Results for films that contain silicon: band gap and ionisation energy

The table below lists the band gap and ionisation energy of 7 films that contain silicon. I calculated all values with PBEsol in SIESTA 5.4.2. I did not relax the structures again, as this had been done beforehand with r2SCAN.

```
crystal         crystal structure             film  band gap (eV)  ionisation energy (eV)
Si3C(11-20)                  P3m1            8.4 Å          0.207                   4.639
Cu2SiTe3(100)                Imm2            4.2 Å          0.870                   4.660
ZrSiGe2O8(100)               Cmmm            9.3 Å          0.974                   6.893
SiO2(010)                      Cc            8.7 Å          1.673                   6.459
Si2Ge3Sn(100)              Pmn2_1  4.0 Å, H-capped          2.076                   4.902
SiC(11-20)               wurtzite  7.7 Å, H-capped          2.921                   5.133
ZrSiO4(110)              I4_1/amd            7.0 Å          3.990                   7.688
```

The ionisation energy ranges from 4.639 eV for Si3C(11-20) up to 7.688 eV for ZrSiO4(110). Crystals with a higher ionisation energy mostly have a larger band gap as well. One counterexample is ZrSiGe2O8(100) compared with Si2Ge3Sn(100). Its ionisation energy is higher (6.893 eV versus 4.902 eV), while its band gap is smaller (0.974 eV versus 2.076 eV). Averaged over the 3 crystals that contain oxygen, the ionisation energy is 7.013 eV. The remaining crystals average 4.833 eV.